**Table of defect formation energy and maximum shift of a host atom for hydrogen interstitials in crystals that contain germanium**

The values in the table are computed ones: the defect formation energy and maximum shift of a host atom of 10 hydrogen interstitials in crystals that contain germanium, from PBE runs in GPAW 26.7.0.

```
crystal,crystal structure,defect,defect formation energy (eV),max. shift of a host atom (Å)
Ge3Sn,P3m1,"H interstitial, cell of 33 atoms",1.0,0.47
Ge7Sn,Pmm2,"H interstitial, cell of 33 atoms",1.2,0.48
Ge,P4_32_12,"H interstitial, cell of 25 atoms",0.9,0.62
Ge5Sn,P3m1,"H interstitial, cell of 25 atoms",1.2,0.55
Ge2TeS,Cm,"H interstitial, cell of 37 atoms",1.2,0.45
Ge3N4,I-43d,"H interstitial, cell of 29 atoms",1.4,0.12
SiGe,Pm,"H interstitial, cell of 33 atoms",1.4,0.47
SiGe2C3,Cm,"H interstitial, cell of 37 atoms",1.8,0.09
Si2GeSn,P3m1,"H interstitial, cell of 37 atoms",1.1,0.48
Si3Ge,P2_1/m,"H interstitial, cell of 33 atoms",1.5,0.45
```

The maximum shift of a host atom spans the range from 0.09 Å for the H interstitial in SiGe2C3 to 0.62 Å for the H interstitial in Ge. There is a tendency in the table: a higher defect formation energy mostly comes with a smaller maximum shift of a host atom. An example that breaks the trend is the H interstitial in Ge5Sn, which has a higher defect formation energy than the H interstitial in Ge3Sn (1.2 eV and 1.0 eV) but a maximum shift of a host atom that is larger (0.55 Å and 0.47 Å). Each defect is neutral, and its energy is counted for atoms exchanged with the pure elements.